Results for crystals of space group R-3m: formation energy and maximum zone-centre phonon frequency without LO shift

The table lists the formation energy and maximum zone-centre phonon frequency without LO shift of 13 crystals of space group R-3m, calculated with WC in SIESTA. Unlike the other columns, the mean atomic mass was derived from the chemical formula rather than from the calculations.

| crystal | mean atomic mass (u) | formation energy (eV/atom) | max. phonon at Γ, no LO shift (cm⁻¹) |
|---|---|---|---|
| MgGa2Sb2 | 81.45 | -0.13 | 251.4 |
| LiSbSe2 | 71.66 | -0.70 | 269.6 |
| Ba2ZnB2O6 | 41.60 | -2.67 | 1197.2 |
| Y4Se3 | 84.65 | -1.63 | 222.9 |
| GeSnS2 | 63.86 | -0.51 | 231.9 |
| ScInN2 | 46.95 | -1.13 | 576.4 |
| BaPbBr6 | 102.99 | -1.30 | 168.4 |
| LuTeF | 107.19 | -2.49 | 434.6 |
| MgHgO2 | 64.22 | -1.64 | 654.6 |
| Al2NiAg | 55.13 | -0.24 | 327.7 |
| BaPbH6 | 43.82 | 0.04 | 1369.5 |
| Ba2CaB2O6 | 39.30 | -3.03 | 1216.4 |
| CoCu | 61.24 | 0.15 | 276.3 |

The data gave no indication that the formation energy and the maximum zone-centre phonon frequency without LO shift were related. The highest formation energy in the set belonged to CoCu, at 0.15 eV/atom, while Ba2CaB2O6 had the lowest formation energy, at -3.03 eV/atom. Averaged over the 3 crystals that contain oxygen, the formation energy was -2.45 eV/atom, whereas the average over the rest was -0.79 eV/atom.